The following table collects calculated change in volume per atom, distance to the site's neighbours and maximum gap near the Fermi level for 10 point defects in crystals that contain carbon. We obtain them with r2SCAN in VASP 6.6.1.

| crystal | crystal structure | defect | change in volume (%) | mean distance to neighbours (Å) | max. gap near the Fermi level (eV) |
|---|---|---|---|---|---|
| ScAl3C3 | P6_3/mmc | Si-doped, cell of 42 atoms | -0.75 | 1.9318 | 0.316 |
| Zr3Si5C8 | P-4 | Sb-doped, cell of 32 atoms | 2.48 | 2.1696 | 0.639 |
| SiC | P6_3mc | 12.5% Ga | 2.38 | 2.0047 | 0.776 |
| Mg2C3 | Pnnm | 16.7% O | 1.28 | 1.9913 | 1.091 |
| CuCSN | P6_3mc | Zn-doped, cell of 32 atoms | 1.08 | 1.9890 | 1.447 |
| TiSiC2 | R3m | 3.85% P | 2.13 | 2.2734 | 1.494 |
| CaC2 | C2/c | P-doped, cell of 24 atoms | 1.59 | 1.6103 | 1.725 |
| GeC | P3m1 | 5% Sb | 1.74 | 2.0965 | 2.018 |
| Al4C3 | R-3m | Mg-doped, cell of 28 atoms | 1.33 | 2.2243 | 2.057 |
| NaCNO | R3m | Cd-doped, cell of 32 atoms | 3.10 | 2.6063 | 3.347 |

The distance to the site's neighbours ranges from 1.6103 Å for P-doped CaC2 to 2.6063 Å for Cd-doped NaCNO. When we move to crystals whose distance to the site's neighbours is larger, the change in volume per atom mostly becomes larger too. Compare Mg-doped Al4C3 with SiC with 12.5% Ga: the distance to the site's neighbours is 2.2243 Å for Mg-doped Al4C3 and 2.0047 Å for SiC with 12.5% Ga, while the change in volume per atom is 1.33 % and 2.38 %. So the crystal with the larger distance to the site's neighbours here has the smaller change in volume per atom. The comparison of Mg2C3 with 16.7% O with P-doped CaC2 shows the same kind of departure. With 1.9913 Å against 1.6103 Å, Mg2C3 with 16.7% O has the larger distance to the site's neighbours, but its change in volume per atom of 1.28 % is smaller than that of P-doped CaC2, which is 1.59 %.